Table of mean nearest-neighbour distance, density, formation energy and density of states near the Fermi level for crystals of space group Cmcm

For 6 crystals of space group Cmcm, I calculated the mean nearest-neighbour distance, density, formation energy and density of states near the Fermi level with PBEsol in the unnamed plane-wave code, and the results are in the table below.

| crystal | mean nearest-neighbour distance (Å) | density (g/cm³) | formation energy (eV/atom) | DOS within 0.2 eV of the Fermi level (states/eV per atom) |
|---|---|---|---|---|
| WMo2 | 2.7164 | 13.461 | −0.009 | 0.55 |
| Ta3Mo | 2.7851 | 15.605 | −0.079 | 1.01 |
| V3Ru | 2.5278 | 8.164 | −0.296 | 0.55 |
| Ir2W | 2.6920 | 21.727 | −0.307 | 0.57 |
| HfSi2 | 2.5530 | 8.187 | −0.664 | 0.22 |
| SrFeTeO | 2.2437 | 5.506 | −1.130 | 0.64 |

In terms of mean nearest-neighbour distance, the range runs from 2.2437 Å for SrFeTeO up to 2.7851 Å for Ta3Mo. Where the density is higher, the mean nearest-neighbour distance tends to be larger too. Ir2W doesn't follow this. Its density is higher than that of WMo2 (21.727 g/cm³ against 13.461 g/cm³), yet its mean nearest-neighbour distance, 2.6920 Å, is smaller than the 2.7164 Å of WMo2.